## Calculated effective electron mass and minimum direct gap of crystals that contain bismuth

The following table presents calculated values of the effective electron mass and minimum direct gap for 11 crystals that contain bismuth. The calculations were performed in VASP with mBJ. Structural relaxation had been carried out beforehand with PBE, and the resulting structures were used without further change. The mean atomic mass listed in the table is not a result of the calculations but follows directly from the chemical formula.

```
crystal     structure  electron mass (mₑ)  minimum direct gap (eV)  mean atomic mass (u)
Cs3KAg2Bi2         Pm                0.26                     1.44                133.94
ScAlBi2O6      P4/mmm                0.23                     1.91                 58.59
PbBiSbO6         P312                0.56                     2.09                 70.44
LiBiO3            R-3                0.57                     2.36                 52.78
RbLi6BiO6        R-3m                0.64                     2.68                 30.86
KLi6BiO6         R-3m                0.68                     2.75                 27.55
NaLi6BiO6        R-3m                0.72                     2.81                 26.40
TaSn2BiO6        Pmm2                1.03                     2.82                 72.33
GaBiO3       P6_3/mmc                0.41                     3.05                 65.34
Ba2TaBiO6        Pmm2                1.44                     3.25                 76.06
ScBiO3            R3c                0.70                     4.18                 60.39
```

In most cases, a larger effective electron mass is accompanied by a larger minimum direct gap. Compared with GaBiO3, RbLi6BiO6 has the larger effective electron mass (0.64 mₑ against 0.41 mₑ) and nevertheless the smaller minimum direct gap (2.68 eV against 3.05 eV), contrary to the tendency.

Another case of this kind concerns TaSn2BiO6 and ScBiO3. Of the two, TaSn2BiO6 has the larger effective electron mass, 1.03 mₑ as opposed to 0.70 mₑ, whereas its minimum direct gap is smaller: 2.82 eV against 4.18 eV for ScBiO3. As one element is replaced by its heavier group neighbours (NaLi6BiO6 0.72 mₑ, KLi6BiO6 0.68 mₑ, RbLi6BiO6 0.64 mₑ), the effective electron mass declines steadily.